Table of band gap and effective electron mass for sheets that contain tungsten

This entry collects band gap and effective electron mass for 6 sheets that contain tungsten. None of the values is measured: I calculated all of them in GPAW with PBEsol. The structures used here had been relaxed beforehand with r2SCAN, not with the method of the calculations themselves.

| crystal | band gap (eV) | electron mass (mₑ) |
|---|---|---|
| W2MoTe3Se2S | 1.23 | 0.45 |
| WMoTe2Se2 | 1.26 | 0.46 |
| W2MoTeSe2S3 | 1.47 | 0.47 |
| WMoTe2SeS | 1.16 | 0.54 |
| WMoTe2S2 | 1.02 | 0.54 |
| W2Mo2Te4SeS3 | 1.11 | 0.54 |

I find the largest band gap for W2MoTeSe2S3 and the smallest for WMoTe2S2, at 1.47 eV and 1.02 eV respectively. On the whole, the band gap is smaller where the effective electron mass is larger. The band gap of W2MoTeSe2S3 is larger than that of W2MoTe3Se2S (1.47 eV against 1.23 eV), even though W2MoTeSe2S3 has the larger effective electron mass (0.47 mₑ against 0.45 mₑ).